# Table of formation energy and transverse speed of sound for crystals that contain germanium

The table below lists the formation energy and transverse speed of sound of 14 crystals that contain germanium, all calculated with PBEsol in VASP 6.6.1.

```json
[
  {"crystal": "MgZnGeO4", "structure": "Imma", "formation energy (eV/atom)": -1.997, "transverse speed of sound (km/s)": 4.000},
  {"crystal": "GeO2", "structure": "rutile", "formation energy (eV/atom)": -1.789, "transverse speed of sound (km/s)": 4.659},
  {"crystal": "Ac2ZnGe", "structure": "Heusler", "formation energy (eV/atom)": -0.424, "transverse speed of sound (km/s)": 1.596},
  {"crystal": "Si3Ge", "structure": "P3m1", "formation energy (eV/atom)": 0.015, "transverse speed of sound (km/s)": 4.308},
  {"crystal": "GeSn5C6", "structure": "P31m", "formation energy (eV/atom)": 0.701, "transverse speed of sound (km/s)": 3.805},
  {"crystal": "TiTaGe2", "structure": "P4/mmm", "formation energy (eV/atom)": -0.259, "transverse speed of sound (km/s)": 2.456},
  {"crystal": "CdGeAs2", "structure": "I-42d", "formation energy (eV/atom)": -0.050, "transverse speed of sound (km/s)": 2.276},
  {"crystal": "Sc3GeSn", "structure": "Pm-3m", "formation energy (eV/atom)": -0.436, "transverse speed of sound (km/s)": 3.005},
  {"crystal": "Sc2GeTe", "structure": "R-3m", "formation energy (eV/atom)": -1.068, "transverse speed of sound (km/s)": 2.788},
  {"crystal": "Ge3PbO8", "structure": "Immm", "formation energy (eV/atom)": -1.485, "transverse speed of sound (km/s)": 3.361},
  {"crystal": "Ti4Ni3PtGe4", "structure": "P-43m", "formation energy (eV/atom)": -0.763, "transverse speed of sound (km/s)": 3.241},
  {"crystal": "Ti4Ni4SiGe3", "structure": "P-43m", "formation energy (eV/atom)": -0.762, "transverse speed of sound (km/s)": 3.799},
  {"crystal": "Be2GeSnP4", "structure": "I-4", "formation energy (eV/atom)": -0.243, "transverse speed of sound (km/s)": 3.899},
  {"crystal": "GeSn2Se4", "structure": "C2/m", "formation energy (eV/atom)": -0.314, "transverse speed of sound (km/s)": 1.668}
]
```

Sorting the crystals by transverse speed of sound does not bring any clear order to their formation energies. Of all the crystals here, GeSn5C6 has the highest formation energy (0.701 eV/atom) and MgZnGeO4 the lowest (-1.997 eV/atom).

Although the transverse speed of sound of GeSn5C6 (3.805 km/s) is close to that of Ti4Ni4SiGe3 (3.799 km/s), the two differ clearly in formation energy: 0.701 eV/atom for GeSn5C6, -0.762 eV/atom for Ti4Ni4SiGe3. The 3 crystals that contain oxygen have a mean formation energy of -1.757 eV/atom, compared with -0.328 eV/atom for the rest.